Formation energies of crystals of space group I2_12_12_1

Below are the formation energies of 15 crystals of space group I2_12_12_1. We calculated them with PBE, using GPAW. Mean atomic mass comes from the chemical formula alone. No calculation was needed for it.

```
crystal,mean atomic mass (u),formation energy (eV/atom)
ZrSeS,67,-1.17
AlAgSeS,61,-0.69
GaCuSeS,61,-0.53
GaAgSeS,72,-0.48
GaCuTeS,73,-0.39
InAgTeSe,107,-0.35
GaAuSeS,94,-0.35
SnSeS,77,-0.32
GaAgAsCl,72,-0.31
SiTeS,63,-0.31
AlGaBiSb,107,-0.07
ZnPbAsP,95,-0.04
InBAsP,58,0.12
SiSn,73,0.13
ZnSnSeC,69,0.26
```

ZnSnSeC has the highest formation energy in the table, at 0.26 eV/atom. ZrSeS has the lowest formation energy, at −1.17 eV/atom. Sorting by formation energy does not sort by mean atomic mass. In this set they seem unrelated. Down one group of the periodic table the formation energy climbs step by step: GaCuSeS −0.53 eV/atom, GaAgSeS −0.48 eV/atom, GaAuSeS −0.35 eV/atom.